The table lists the Poisson's ratio, Debye temperature, mean nearest-neighbour distance and estimated Vickers hardness of 16 crystals that contain antimony, as calculated with MACE-MPA-0+D3(BJ) in MACE 0.3.16. Whether every one of these crystals can be made cannot be determined from such calculations. Some are known only on paper.

```
crystal,Poisson's ratio,elastic Debye temperature (K),mean nearest-neighbour distance (Å),estimated Vickers hardness (GPa)
Al3In3Sb4As2 (Cm),0.32,223.5,2.6127,3
In4SbP3 (P-43m),0.34,237.9,2.6091,4
AlGaIn8Sb10 (Cm),0.33,189.4,2.7541,3
GaIn4Sb2As3 (Cm),0.33,204.1,2.6159,3
Al2GaIn5Sb2P6 (Pm),0.35,248.8,2.4953,3
In6SbAs4P (Cm),0.33,217.1,2.6178,3
Al6SbAs5 (P3m1),0.33,339.9,2.4624,5
Ga6SbAs5 (P3m1),0.30,284.3,2.4728,5
Al3SbAs2 (Imm2),0.32,321.9,2.4777,5
Al6SbAs2P3 (Cm),0.31,407.1,2.3921,6
Al2Ga4Sb3P3 (Pmm2),0.29,314.5,2.4464,5
AlGa5SbAs5 (P2),0.30,292.8,2.4713,5
Al4Ga2Sb3AsP2 (P1),0.30,319.8,2.4312,5
Al2GaBSb4 (Pm),0.32,262.6,2.4770,4
AlGa3In2Sb2As4 (Cm),0.31,249.7,2.5228,4
Al4SbAs2P (P3m1),0.32,352.7,2.4382,5
```

The largest mean nearest-neighbour distance in the table is found for AlGaIn8Sb10 (2.7541 Å), the smallest for Al6SbAs2P3 (2.3921 Å). Where the Debye temperature is higher, the mean nearest-neighbour distance is mostly smaller. Against the trend, a higher Debye temperature is found for Al3SbAs2 than for AlGa5SbAs5 (321.9 K and 292.8 K), whereas the mean nearest-neighbour distance of Al3SbAs2 is larger: 2.4777 Å, compared with 2.4713 Å.